Below are the change in volume per atom, distance to the site's neighbours and substitution energy of 13 phosphorus-doped crystals. All values come from calculations with MACE-MPA-0 in MACE 0.3.16.

| crystal | crystal structure | defect | change in volume (%) | mean distance to neighbours (Å) | substitution energy (eV) |
|---|---|---|---|---|---|
| Zn6SeS5 | Cm | P-doped, cell of 24 atoms | 0.7 | 2.302 | 1.5 |
| Si4GeC3 | Amm2 | P-doped, cell of 32 atoms | -1.7 | 2.196 | -1.4 |
| GeSb2Te4 | R-3m | P-doped, cell of 28 atoms | -2.2 | 2.884 | 1.0 |
| LaScTa2O8 | Cm | P-doped, cell of 24 atoms | -0.6 | 2.464 | 6.5 |
| GaInAs2 | R3m | P-doped, cell of 28 atoms | -1.0 | 2.508 | -0.2 |
| Si3Ge2 | Cm | P-doped, cell of 30 atoms | -0.8 | 2.373 | -0.1 |
| BC2N | P222_1 | P-doped, −0.8% biaxial strain in the (010) plane, cell of 32 atoms | 2.6 | 1.762 | 4.5 |
| SiGe3 | R3m | P-doped, cell of 28 atoms | -0.7 | 2.415 | 0.0 |
| GaSb | zinc blende | P-doped, cell of 32 atoms | -2.3 | 2.429 | -0.3 |
| TaSiC2 | R3m | P-doped, cell of 28 atoms | -0.7 | 1.851 | 0.8 |
| Si2GeC | P6_3mc | P-doped, cell of 32 atoms | 6.2 | 2.300 | -0.5 |
| TaFeB | P-62m | P-doped, cell of 27 atoms | 1.8 | 2.267 | -0.3 |
| Si2Ge2SnC | P3m1 | P-doped, −2% biaxial strain in the (0001) plane, cell of 24 atoms | -0.6 | 2.299 | -0.5 |

No crystal in the table has a substitution energy above that of P-doped LaScTa2O8, which is 6.5 eV, and none has one below that of P-doped Si4GeC3, which is -1.4 eV. Comparing the distance to the site's neighbours with the substitution energy, no clear pattern appears in these data. A mean substitution energy of -0.3 eV is found for the 6 crystals that contain silicon, against 1.8 eV for the remaining ones. Each defect is neutral, and its energy is counted for atoms exchanged with the pure elements.